The table lists 9 crystals of space group C2/m with their transverse speed of sound, longitudinal speed of sound, formation energy and volume per atom. We calculated these values with PET-OMAD-S, using UPET.

\begin{tabular}{lrrrr}
\hline
crystal & transverse speed of sound (km/s) & longitudinal speed of sound (km/s) & formation energy (eV/atom) & volume per atom (Å³) \\
\hline
NbW2Mo & 2.534 & 5.09 & -0.0413 & 16.0 \\
Ta3Mo4 & 2.427 & 4.96 & -0.1640 & 16.2 \\
Cd2Pb3Te5 & 1.520 & 2.93 & -0.3255 & 30.6 \\
GeSn3Se2S6 & 2.373 & 4.01 & -0.3617 & 22.7 \\
SrCaCd4P4 & 2.574 & 4.42 & -0.6001 & 22.4 \\
ZrTiC2 & 5.071 & 8.51 & -0.8613 & 11.4 \\
TiVB2 & 5.972 & 9.45 & -0.8920 & 9.6 \\
Sc3Ga2InN6 & 4.016 & 7.29 & -1.0340 & 10.8 \\
Sc4InN5 & 4.957 & 8.34 & -1.6258 & 11.4 \\
\hline
\end{tabular}

The longitudinal speed of sound reaches its maximum of 9.45 km/s for TiVB2. Its minimum, 2.93 km/s, belongs to Cd2Pb3Te5. We observe a positive trend between the transverse speed of sound and the longitudinal speed of sound. Exceptions may occur. Compare SrCaCd4P4 with NbW2Mo. The transverse speed of sound is higher for SrCaCd4P4 (2.574 km/s against 2.534 km/s). The longitudinal speed of sound is lower for SrCaCd4P4 (4.42 km/s against 5.09 km/s).